### The density and lattice parameter a of crystals of the Cu3Au type

I used GPAW with revPBE to calculate the density and lattice parameter a for 10 crystals of the Cu3Au type. The table gives the values I obtained. The mean atomic mass follows from the formula of each crystal and was not obtained from the calculations.

| crystal | mean atomic mass (u) | density (g/cm³) | a (Å) |
|---|---|---|---|
| Mg3Sn | 47.91 | 3.45 | 4.5188 |
| Ni3Si | 51.04 | 7.73 | 3.5263 |
| TiNi3 | 55.99 | 7.77 | 3.6312 |
| TiPd3 | 91.78 | 9.91 | 3.9470 |
| Nb3Sn | 99.36 | 8.68 | 4.2358 |
| Pd3Sn | 109.49 | 10.85 | 4.0627 |
| LaPd3 | 114.54 | 9.79 | 4.2678 |
| LuPd3 | 123.56 | 11.72 | 4.1214 |
| Ag3Pt | 129.67 | 12.32 | 4.1199 |
| AgPt3 | 173.28 | 17.77 | 4.0160 |

I could not find any clear relation between the mean atomic mass and the lattice parameter a in this table. The 3 crystals that contain tin have a mean lattice parameter a of 4.2724 Å, while the others have a mean of 3.9471 Å.